# Ionisation energy, surface energy and minimum direct gap of films that contain barium

Each of the 7 films that contain barium in this table has its ionisation energy, surface energy and minimum direct gap given, calculated with PBE in VASP 6.6.1.

```
crystal,crystal structure,film,ionisation energy (eV),surface energy (J/m²),minimum direct gap (eV)
BaF2(111),fluorite,10.9 Å,7.25,0.275,6.1
BaClF(100),P4/nmm,8.9 Å,6.39,0.365,5.1
BaCl2(110),fluorite,12.9 Å,6.13,0.250,4.7
BaCO3(11-20),R3m,10.8 Å,5.10,0.441,4.0
BaSrZrHfO6(100),I-4,5.9 Å,4.94,0.910,3.6
BaAgO2(001),Cmcm,8.7 Å,4.22,0.372,0.9
BaCuP(11-20),P6_3/mmc,4.2 Å,2.77,0.568,0.9
```

The ionisation energy ranges from 2.77 eV for BaCuP(11-20) up to 7.25 eV for BaF2(111). Crystals with a higher ionisation energy mostly have a larger minimum direct gap too.